### A computational survey of mean nearest-neighbour distance and minimum optical phonon frequency in crystals of space group C2/m

I calculated the mean nearest-neighbour distance and minimum optical phonon frequency of 10 crystals of space group C2/m with SevenNet-l3i5 in SevenNet 0.13.0 and list the results in the table below.

```
crystal     mean nearest-neighbour distance (Å)  min. optical phonon at Γ (cm⁻¹)
Sc6AlN7                                    2.18                          -133.56
Sc4InN5                                    2.25                           131.25
ZrHfN2                                     2.25                           123.47
Tl6Br5Cl                                   3.44                           -33.25
Sr2HfTiN4                                  2.30                          -187.92
CaZn2SnO4                                  2.19                          -175.31
TiSn3Se4S4                                 2.57                            39.50
Hf2SiGeO8                                  1.88                            80.77
Li5NbO5                                    1.99                           -40.54
Al2FeRuO6                                  1.90                          -250.78
```

I find the highest minimum optical phonon frequency for Sc4InN5 and the lowest for Al2FeRuO6, at 131.25 cm⁻¹ and -250.78 cm⁻¹ respectively. The minimum optical phonon frequency does not follow the mean nearest-neighbour distance in any clear way here. A nearly identical mean nearest-neighbour distance (1.88 Å for Hf2SiGeO8, 1.90 Å for Al2FeRuO6) does not imply a similar minimum optical phonon frequency: the values are 80.77 cm⁻¹ and -250.78 cm⁻¹. Where a phonon frequency in this table is negative, it represents an imaginary mode. I take this as evidence that the structure is not stable in this form.